Calculated values of mean nearest-neighbour distance and transverse speed of sound for crystals of space group Cm

The following table holds the mean nearest-neighbour distance and transverse speed of sound of 19 crystals of space group Cm. Each value was obtained from a SevenNet-0 calculation in SevenNet.

| crystal | mean nearest-neighbour distance (Å) | transverse speed of sound (km/s) |
|---|---|---|
| Na3Y3Se5S | 2.87 | 2.21 |
| TiAu4Pt4 | 2.77 | 1.20 |
| Sn4Te3SeS4 | 2.70 | 1.40 |
| NiPd2Sb4 | 2.66 | 0.89 |
| FeCoPd4 | 2.59 | 1.83 |
| NiCu3Pt2 | 2.54 | 2.02 |
| Ga2Se2S | 2.38 | 1.84 |
| Gd3GaO6 | 2.09 | 2.19 |
| Ba3Al2SnO8 | 2.05 | 2.84 |
| MgZn3Cd2O6 | 2.04 | 2.41 |
| Mg2Zn3CdO6 | 2.01 | 2.77 |
| Zn3Ga2GeO8 | 1.95 | 2.90 |
| Al2Ga9InN12 | 1.95 | 3.96 |
| LuAlGaInO6 | 1.94 | 2.92 |
| TaVCdO6 | 1.87 | 2.51 |
| Si2GeO6 | 1.82 | 5.04 |
| TiSiN2O | 1.73 | 4.43 |
| Si5C7 | 1.72 | 5.54 |
| AsP2N5 | 1.70 | 4.42 |

Among these crystals, Si5C7 reaches the highest transverse speed of sound. The crystal with the lowest transverse speed of sound is NiPd2Sb4. As a rule, a larger mean nearest-neighbour distance goes with a lower transverse speed of sound, though the rule need not hold for every pair.

Na3Y3Se5S and FeCoPd4 form an exception. The mean nearest-neighbour distance of Na3Y3Se5S (2.87 Å) is larger than that of FeCoPd4 (2.59 Å). Even so, the transverse speed of sound of Na3Y3Se5S (2.21 km/s) is higher than that of FeCoPd4 (1.83 km/s). The 3 crystals that contain silicon have a mean transverse speed of sound of 5.00 km/s. The others average 2.39 km/s.